# Crystals of space group C2/m that contain oxygen and their mean nearest-neighbour distance and band gap

For 9 crystals of space group C2/m that contain oxygen, the mean nearest-neighbour distance and band gap were calculated with PBE, using the unnamed plane-wave code. The results are given in the following table. As is usual for PBE, the calculated band gaps were expected to lie below measured values. Calculations of this kind did not establish whether all of these crystals could be made, and some of them existed only on paper.

\begin{tabular}{lrr}
\hline
crystal & mean nearest-neighbour distance (Å) & band gap (eV) \\
\hline
TiNbMo2O8 & 2.008 & 0.000 \\
Na2CO3 & 1.691 & 3.842 \\
Si3GeO8 & 1.787 & 3.568 \\
TiZn2SnO6 & 1.954 & 2.196 \\
GeO2 & 1.818 & 1.348 \\
Mg4Cd3O7 & 2.137 & 0.946 \\
Li2PdO2 & 1.997 & 0.000 \\
MnRu3O8 & 1.931 & 0.000 \\
Nb2WMoO8 & 2.007 & 0.000 \\
\hline
\end{tabular}

The band gap and the mean nearest-neighbour distance tended to move in opposite directions: where the band gap was larger, the mean nearest-neighbour distance was usually smaller. A comparison of Mg4Cd3O7 and Li2PdO2 gave a contrary result: Mg4Cd3O7 had a larger band gap (0.946 eV, against 0.000 eV for Li2PdO2), but its mean nearest-neighbour distance was larger (2.137 Å, against 1.997 Å).